Below you will find 11 point defects in crystals that contain tungsten, each with its defect formation energy and maximum shift of a host atom as calculated in SevenNet 0.13.0 with SevenNet-0.

```
crystal,crystal structure,defect,defect formation energy (eV),max. shift of a host atom (Å)
Ta3WC2,P3m1,"C vacancy (next to 6 Ta), cell of 23 atoms",1.95,0.039
ZrHfTi2W8,P3m1,"Ti vacancy (next to 1 Hf, 3 Ti and 12 W), cell of 35 atoms",4.54,0.041
WMo,Cmmm,"W vacancy, cell of 31 atoms",2.74,0.058
VWS4,–,"V vacancy, sheet, cell of 35 atoms",4.42,0.090
W4Si5Ge3,Pm,"Si-on-W antisite (site 1 of 4), cell of 24 atoms",1.85,0.131
W6MoN7,Cm,"N vacancy (site 5 of 7), cell of 41 atoms",0.91,0.133
TaWMo4P6,Pmm2,"P vacancy (site 3 of 4), cell of 23 atoms",2.36,0.159
Nb2W2AsP3,Fmm2,"W-on-Nb antisite, cell of 24 atoms",1.03,0.179
W2MoSi6,C222,"Si vacancy (next to 3 Mo, 5 Si and 2 W), cell of 35 atoms",0.53,0.196
WP,WC type,"W vacancy, cell of 35 atoms",0.46,0.226
Al4NiCuW2,P4/mmm,"Ni vacancy, cell of 31 atoms",0.53,0.518
```

The Ni vacancy in Al4NiCuW2 has the largest maximum shift of a host atom in the table, at 0.518 Å. The smallest maximum shift of a host atom belongs to the C vacancy in Ta3WC2, at 0.039 Å. As a rough guide, the crystals whose defect formation energy is higher are mostly the ones whose maximum shift of a host atom is smaller.

An example that does not fit is the V vacancy in VWS4, whose defect formation energy of 4.42 eV is higher than the 1.95 eV of the C vacancy in Ta3WC2, while its maximum shift of a host atom, at 0.090 Å, is larger than the 0.039 Å of the C vacancy in Ta3WC2. Another pair that does not fit is the P vacancy in TaWMo4P6 and the Si-on-W antisite in W4Si5Ge3. Although the P vacancy in TaWMo4P6 has the higher defect formation energy, at 2.36 eV versus 1.85 eV, its maximum shift of a host atom is larger: 0.159 Å against 0.131 Å for the Si-on-W antisite in W4Si5Ge3. All defects here are neutral. Their energies are for atoms exchanged with the pure elements.